# Point defects in crystals that contain aluminium: distance to the site's neighbours and density of states near the Fermi level

The table below holds distance to the site's neighbours and density of states near the Fermi level for 10 point defects in crystals that contain aluminium. All values were calculated with LAK using VASP.

```
crystal	crystal structure	defect	mean distance to neighbours (Å)	DOS within 0.4 eV of the Fermi level (states/eV per atom)
Al2B3Sb5	Imm2	20% Te	2.377	0.181
TaAl3	I4/mmm	6.67% Zn	2.829	0.197
TaNbAl6	C2/m	8.33% Ge	2.836	0.224
Al2Cu	I4/mcm	25% Li	2.941	0.272
Al3Cu2	R-3m	25% Au	2.823	0.275
Al6NiRu	P-6m2	Ag-doped, cell of 32 atoms	2.727	0.303
ZnAl6	R-3m	Ga-doped, cell of 28 atoms	2.824	0.314
Al4Ag	P-6m2	Sn-doped, cell of 40 atoms	2.920	0.353
NbAl3Pt2	Pmc2_1	25% Pd	2.799	0.378
LaAl2Ru2B	P4/mmm	Cu-doped, cell of 24 atoms	2.109	0.418
```

Density of states near the Fermi level and distance to the site's neighbours show no consistent trend here. Range of density of states near the Fermi level: from 0.181 states/eV per atom for Al2B3Sb5 with 20% Te to 0.418 states/eV per atom for Cu-doped LaAl2Ru2B.